**Computed formation energy, elastic constant C44 and longitudinal speed of sound for a set of crystals that contain gallium**

For 10 crystals that contain gallium, the formation energy, elastic constant C44 and longitudinal speed of sound were calculated with MACE-MPA-0 using MACE, and the results are gathered in the following table.

\begin{tabular}{lrrr}
\hline
crystal & formation energy (eV/atom) & C44 (GPa) & longitudinal speed of sound (km/s) \\
\hline
Y4GaN5 (R-3m) & -1.3488 & 72 & 6.37 \\
Y2ScGaN4 (R3m) & -1.2893 & 81 & 7.01 \\
GaAlN2 (R-3m) & -0.6161 & 103 & 8.33 \\
AlGa3In4N8 (P-4) & -0.3241 & 91 & 5.92 \\
GaBPN (P3m1) & -0.3080 & 45 & 6.54 \\
GaCo (CsCl type) & -0.2938 & 105 & 5.60 \\
Ga2GeSe (I-42d) & -0.2497 & 25 & 3.76 \\
Ga4BSb2As3 (R3m) & -0.0968 & 27 & 4.43 \\
GaFe6Ge2 (P-62m) & -0.0543 & 52 & 5.01 \\
AlGaW4C2 (P-6m2) & 0.0001 & 119 & 5.02 \\
\hline
\end{tabular}

Looking across the table, the formation energy is mostly lower where the longitudinal speed of sound is higher, even if this does not hold for every pair of crystals. AlGaW4C2 runs against this tendency: its longitudinal speed of sound of 5.02 km/s is higher than that of Ga2GeSe (3.76 km/s), yet its formation energy, 0.0001 eV/atom, is higher than the −0.2497 eV/atom found for Ga2GeSe. Of all the crystals listed, AlGaW4C2 shows the highest formation energy (0.0001 eV/atom), while the lowest formation energy belongs to Y4GaN5 (−1.3488 eV/atom). The 5 crystals that contain nitrogen have a mean formation energy of −0.7773 eV/atom, while the remaining ones have a mean of −0.1389 eV/atom. Whether all of these crystals can be prepared is not something these calculations reveal, and several of them exist so far only on paper.